## Calculated maximum gap near the Fermi level and maximum atomic spin moment for point defects in crystals that contain magnesium

This entry lists 10 point defects in crystals that contain magnesium together with their maximum gap near the Fermi level and maximum atomic spin moment, which I obtained from LDA calculations in GPAW. Before these calculations I relaxed the structures with r2SCAN.

| crystal | crystal structure | defect | max. gap near the Fermi level (eV) | max. spin moment of an atom (μB) |
|---|---|---|---|---|
| MgZrTiO5 | Amm2 | 10% N | 1.663 | 0.26 |
| MgS | wurtzite | Mg vacancy, cell of 35 atoms | 2.830 | 0.23 |
| MgZn2O3 | P-3m1 | Zn vacancy, cell of 23 atoms | 2.154 | 0.18 |
| Mg5ZnO6 | C2/m | 20% Cu | 1.603 | 0.56 |
| Na2MgC2O6 | R-3 | B-doped, cell of 44 atoms | 4.330 | 0.18 |
| MgScGaO4 | Imma | Ga vacancy, cell of 27 atoms | 2.908 | 0.29 |
| MgO2 | Pa-3 | Lu-doped, cell of 48 atoms | 2.695 | 0.06 |
| Mg2Ge | antifluorite | Mg vacancy, cell of 23 atoms | 0.244 | 0.00 |
| MgTe | wurtzite | Ge-doped, cell of 36 atoms | 1.204 | 0.29 |
| Mg2Sn3O8 | P6_3mc | Mg vacancy (4-fold site), cell of 25 atoms | 1.976 | 0.36 |

The maximum atomic spin moment and the maximum gap near the Fermi level appear unrelated here. Mg5ZnO6 with 20% Cu has the largest maximum atomic spin moment in the table, 0.56 μB, and the Mg vacancy in Mg2Ge the smallest, 0.00 μB.